**Films with (0001) faces and their band gap and ionisation energy**

The table lists 9 films with (0001) faces together with their band gap and ionisation energy, as calculated with PBE0@PBE in GPAW. For the geometry, we relied on structures relaxed earlier with PBE.

```
crystal,crystal structure,film,band gap (eV),ionisation energy (eV)
In2S3(0001),R-3c,8.9 Å,3.37,7.9
MgSiO3(0001),R-3,9.2 Å,6.23,6.9
GaP(0001),R-3m,6.4 Å,3.29,5.7
AlGaO3(0001),R-3,4.5 Å,5.16,7.6
Ga2O3(0001),R-3c,6.8 Å,5.23,8.8
SiO2(0001),P3_121,7.4 Å,6.18,10.2
In2O3(0001),R-3c,9.8 Å,3.35,8.0
GaInO3(0001),R-3,4.8 Å,3.49,7.0
Al2O3(0001),R-3c,4.4 Å,5.78,7.3
```

The band gap and the ionisation energy don't seem to be connected in any clear way here. None of the other crystals reaches the band gap of MgSiO3(0001), which is 6.23 eV, and none goes below that of GaP(0001), which is 3.29 eV.